The bulk modulus, shear modulus and elastic constant C13 below are computed values. We got them with PET-OMat-S in UPET 0.3.1, for 12 crystals of space group P-3m1.

| crystal | bulk modulus (GPa) | shear modulus (GPa) | C13 (GPa) |
|---|---|---|---|
| TaRu9W2 | 280.02 | 144.80 | 148 |
| LaLuAl2O6 | 162.81 | 67.87 | 139 |
| VCo2Si6 | 143.93 | 58.12 | 102 |
| Mg4CdSnO6 | 129.97 | 63.97 | 76 |
| AlCu2Ag | 109.40 | 33.87 | 71 |
| Al6CoCu2 | 97.83 | 39.82 | 69 |
| Zr4Al2CN | 123.27 | 82.48 | 67 |
| NiPdBi2 | 87.58 | 31.42 | 67 |
| In4CoCu7 | 105.86 | 16.78 | 66 |
| AuSn2Sb | 38.55 | 6.59 | 52 |
| Zr2InTe3 | 40.60 | 15.09 | 35 |
| CdAuSn2 | 40.90 | 10.36 | 27 |

The shear modulus runs from 6.59 GPa for AuSn2Sb up to 144.80 GPa for TaRu9W2. Now compare the bulk modulus with the shear modulus. A higher bulk modulus mostly comes with a higher shear modulus. Here's an exception. The bulk modulus of VCo2Si6, 143.93 GPa, is higher than the 123.27 GPa of Zr4Al2CN. Even so, the shear modulus of VCo2Si6 is lower: 58.12 GPa, where Zr4Al2CN has 82.48 GPa.